## Comparing volume per atom and band gap across crystals that contain tellurium

Below, the table shows the volume per atom and band gap of 8 crystals that contain tellurium, as we calculate them with LDA in VASP 6.6.1. The column for mean atomic mass needs no calculation, since the formula alone determines it.

| crystal | structure | volume per atom (Å³) | mean atomic mass (u) | band gap (eV) |
|---|---|---|---|---|
| Al4TeSe2S | R3m | 24.5 | 53.2 | 0.5 |
| CdHg2Te3 | C222 | 33.5 | 149.4 | 0.0 |
| Sn3TeS2 | I4/mmm | 25.7 | 91.3 | 0.0 |
| ZrHf2TeSeS4 | Cm | 23.2 | 87.0 | 0.2 |
| Mg3FeTe4 | P-4m2 | 30.2 | 79.9 | 0.0 |
| MoTeS | P6_3mc | 20.1 | 85.2 | 0.4 |
| Ge2SnTe2Se | P3m1 | 25.7 | 99.7 | 0.3 |
| Mg3TeS2 | P3m1 | 25.1 | 44.1 | 1.2 |

The 5 crystals that contain sulfur have a mean band gap of 0.5 eV, while the others average 0.1 eV. Crystals with a larger band gap tend to have a lower mean atomic mass. Compared with Mg3FeTe4, Ge2SnTe2Se goes against the trend. It has a larger band gap, 0.3 eV instead of 0.0 eV, and still its mean atomic mass of 99.7 u is higher than the 79.9 u of Mg3FeTe4.